For 8 point defects in crystals that contain oxygen, the gap between filled and empty levels and defect formation energy were calculated with PBEsol, using GPAW. The results are collected in the following table.

```
crystal,crystal structure,defect,gap between filled and empty levels (eV),defect formation energy (eV)
YTaO4,P2/c,"Y vacancy, cell of 23 atoms",0.00,13.9
Y2O3,P-3m1,"O vacancy (4-fold site), cell of 29 atoms",0.98,6.6
Mg2TiGeO6,R3,"Ge interstitial, cell of 41 atoms",1.51,5.2
MgZn4O5,Cm,"O vacancy (site 2 of 5), cell of 29 atoms",1.97,4.2
HfZn2GeO6,R3,"Ge-on-Zn antisite (site 1 of 2), cell of 40 atoms",1.85,2.1
Si3CO8,C2,"H interstitial, cell of 25 atoms",1.55,1.5
ZnO,I4/mmm,"O vacancy, −0.8% biaxial strain in the (001) plane, cell of 31 atoms",1.35,1.4
AlAuO2,P6_3/mmc,"H interstitial, cell of 33 atoms",0.00,1.1
```

Between the gap between filled and empty levels and the defect formation energy, no clear relation could be made out for these crystals. Averaged over the 3 crystals that contain zinc, the gap between filled and empty levels came to 1.72 eV, against 0.81 eV for the remaining crystals. Each defect was neutral, and its energy was taken relative to the pure elements with which atoms were exchanged.